PBE calculations performed in Quantum ESPRESSO 7.5 provide the density of states near the Fermi level and volume per atom of the 16 crystals that contain ruthenium collected here.

| crystal | structure | DOS within 0.2 eV of the Fermi level (states/eV per atom) | volume per atom (Å³) |
|---|---|---|---|
| Al2Ni2PtRu | P4mm | 0.91 | 12.959 |
| RuCS | Pmn2_1 | 0.21 | 11.898 |
| RuWN2 | P6_3/mmc | 0.75 | 10.177 |
| RuGeO4 | Cmmm | 0.55 | 10.358 |
| BaRu2As2 | I4/mmm | 0.37 | 21.809 |
| AlNiAgRu | F-43m | 1.10 | 14.146 |
| NiRu | CsCl type | 1.21 | 12.409 |
| Co5Ru | P2/m | 1.30 | 11.543 |
| IrRu | CsCl type | 1.68 | 14.718 |
| TiRu2W | Pmma | 0.60 | 14.790 |
| Al2CuIrRu2 | P4/mmm | 1.03 | 13.424 |
| NiPd2RuGe2 | P-4m2 | 0.79 | 14.735 |
| LaRu2As2 | I4/mmm | 0.53 | 19.262 |
| NiRuSi2 | P4/mmm | 0.36 | 12.027 |
| Co2NiRu3 | P-3m1 | 1.36 | 12.488 |
| TaAl2Ru3 | P4/mmm | 0.36 | 14.429 |

Density of states near the Fermi level and volume per atom do not appear to be related in any clear way here. No crystal in the table exceeds the volume per atom of BaRu2As2 (21.809 Å³), and none falls below that of RuWN2 (10.177 Å³).

PBE usually gives volumes slightly larger than measured, and therefore densities that are slightly too low. Calculations of this kind do not show whether all of these crystals can be made, and some of them exist only on paper.